The table lists the minimum optical phonon frequency, shear modulus and mean nearest-neighbour distance of 12 crystals of three elements. All values were calculated with PET-MAD-S 1.6 in UPET 0.3.1.

| crystal | structure | min. optical phonon at Γ (cm⁻¹) | shear modulus (GPa) | mean nearest-neighbour distance (Å) |
|---|---|---|---|---|
| TiVC2 | P4/mmm | 233.9 | 168.34 | 2.121 |
| ThVB4 | Cmmm | 127.9 | 160.29 | 2.019 |
| TiAl6W | Cmmm | 141.2 | 102.24 | 2.680 |
| Nb3Mo2N5 | R-3m | -172.4 | 42.61 | 2.171 |
| GaAlAs2 | P-4m2 | 91.6 | 39.93 | 2.457 |
| LaAl3Pt | I4mm | 73.3 | 37.61 | 2.624 |
| AlInP2 | P-4m2 | 103.9 | 36.91 | 2.426 |
| Al5Sb3As2 | I-4m2 | 57.0 | 33.12 | 2.578 |
| In2AsP | Pca2_1 | 54.1 | 32.39 | 2.575 |
| AlCuSn | Fmmm | 76.6 | 26.00 | 2.672 |
| AlGa4Bi5 | I-4 | 49.3 | 23.68 | 2.753 |
| Cd4HgTe5 | R3m | 11.0 | 8.79 | 2.838 |

A higher shear modulus usually goes with a smaller mean nearest-neighbour distance in this table. Not all pairs follow the trend. TiAl6W has a higher shear modulus than AlInP2 (102.24 GPa vs. 36.91 GPa). Its mean nearest-neighbour distance is larger, though: 2.680 Å vs. 2.426 Å. LaAl3Pt and In2AsP are another exception. LaAl3Pt has the higher shear modulus, 37.61 GPa against 32.39 GPa. Yet its mean nearest-neighbour distance is larger, 2.624 Å against 2.575 Å. Top of the range in shear modulus: TiVC2, 168.34 GPa. Bottom: Cd4HgTe5, 8.79 GPa.

The minus sign on a frequency marks it as imaginary. One imaginary frequency is enough to show that the structure is unstable in this form.